**Calculated maximum shift of a host atom and outward shift of the neighbours of point defects in crystals that contain tantalum**

For each of 17 point defects in crystals that contain tantalum, the table gives the maximum shift of a host atom and outward shift of the neighbours, computed with PET-OMat-S using the UPET code.

```
crystal     crystal structure                                                      defect  max. shift of a host atom (Å)  mean outward shift of neighbours (Å)
HfTa2Nb3N6               Amm2           Ta-on-Nb antisite (site 2 of 3), cell of 24 atoms                           0.02                                −0.019
TaNbAg2O6                 R-3                         Nb-on-Ta antisite, cell of 40 atoms                           0.02                                 0.013
TaNb2C3                  Immm                         Ta-on-Nb antisite, cell of 30 atoms                           0.03                                −0.024
HfTa2C3                 P-3m1                         Ta-on-Hf antisite, cell of 48 atoms                           0.03                                −0.033
HfTa4C5                  C2/m           Hf-on-Ta antisite (site 1 of 2), cell of 30 atoms                           0.04                                 0.027
TaNbCN                    R3m                         Ta-on-Nb antisite, cell of 28 atoms                           0.04                                −0.032
TiTaAl2                  C2/m  Ti vacancy (next to 8 Al, 2 Ta and 2 Ti), cell of 35 atoms                           0.05                                −0.021
KTaO3        cubic perovskite                                 O vacancy, cell of 39 atoms                           0.07                                 0.075
TaNbMn4                 F-43m                         Mn-on-Nb antisite, cell of 24 atoms                           0.08                                −0.046
TiTaSi4                  F222          Ti-on-Si antisite (10-fold site), cell of 36 atoms                           0.12                                 0.028
Ta5Si3               P6_3/mcm           Si-on-Ta antisite (8-fold site), cell of 32 atoms                           0.14                                −0.046
TaCu3S4                 P-43m                                Ta vacancy, cell of 31 atoms                           0.17                                −0.170
TaW2MoN4                 P3m1          N vacancy (next to 3 Mo and 1 W), cell of 31 atoms                           0.21                                −0.175
Ta2F                     Fmmm                                 F vacancy, cell of 35 atoms                           0.22                                 0.216
Li2TaNbO6                  R3           Nb-on-Li antisite (site 2 of 2), cell of 40 atoms                           0.22                                −0.014
Ta2NbSi6                 C222                         Si-on-Ta antisite, cell of 36 atoms                           0.23                                 0.002
TaVRe2O8                 Cmmm                                Re vacancy, cell of 23 atoms                           0.30                                 0.150
```

Of all the crystals here, the F vacancy in Ta2F has the largest outward shift of the neighbours, at 0.216 Å, and the N vacancy in TaW2MoN4 the smallest outward shift of the neighbours, at −0.175 Å. Knowing the maximum shift of a host atom of a crystal in this table tells one little about its outward shift of the neighbours. Averaged over the 3 crystals that contain nitrogen, the outward shift of the neighbours is −0.075 Å. For the others, it is 0.011 Å.